Table of minimum direct gap, density and formation energy for crystals of three elements

The values in the following table are the minimum direct gap, density and formation energy of 9 crystals of three elements. I obtained them from vdW-DF-C09 calculations carried out in SIESTA. The column of mean atomic mass needs no calculation, since the formula fixes it.

| crystal | structure | minimum direct gap (eV) | density (g/cm³) | formation energy (eV/atom) | mean atomic mass (u) |
|---|---|---|---|---|---|
| SnPbO3 | cubic perovskite | 1.66 | 8.902 | -1.4754 | 74.78 |
| HfNF | half-Heusler | 4.11 | 10.389 | -2.7157 | 70.50 |
| SrHfO3 | cubic perovskite | 3.96 | 7.538 | -3.6743 | 62.82 |
| TaSbO5 | Pm | 1.41 | 6.447 | -2.0122 | 54.67 |
| Hf2Al2O7 | C2/m | 3.23 | 6.617 | -3.2378 | 47.54 |
| ZnGeO2 | P3m1 | 1.13 | 5.035 | -1.1791 | 42.50 |
| Si4SnC5 | I-4m2 | 1.17 | 4.175 | 0.0367 | 29.11 |
| Si4GeC5 | I-4m2 | 1.52 | 3.743 | -0.1052 | 24.50 |
| LiH2N | P4_2/ncm | 3.41 | 1.351 | -0.6539 | 5.74 |

I see a general tendency for the density to be lower in crystals whose formation energy is higher. Compare SnPbO3 and Hf2Al2O7. Although the formation energy of SnPbO3 (-1.4754 eV/atom) is higher than that of Hf2Al2O7 (-3.2378 eV/atom), the density of SnPbO3 (8.902 g/cm³) is higher than that of Hf2Al2O7 (6.617 g/cm³). The 3 crystals that contain hafnium have a mean formation energy of -3.2093 eV/atom. The others average -0.8982 eV/atom. No crystal here exceeds the formation energy of Si4SnC5, which is 0.0367 eV/atom, and none falls below that of SrHfO3, which is -3.6743 eV/atom.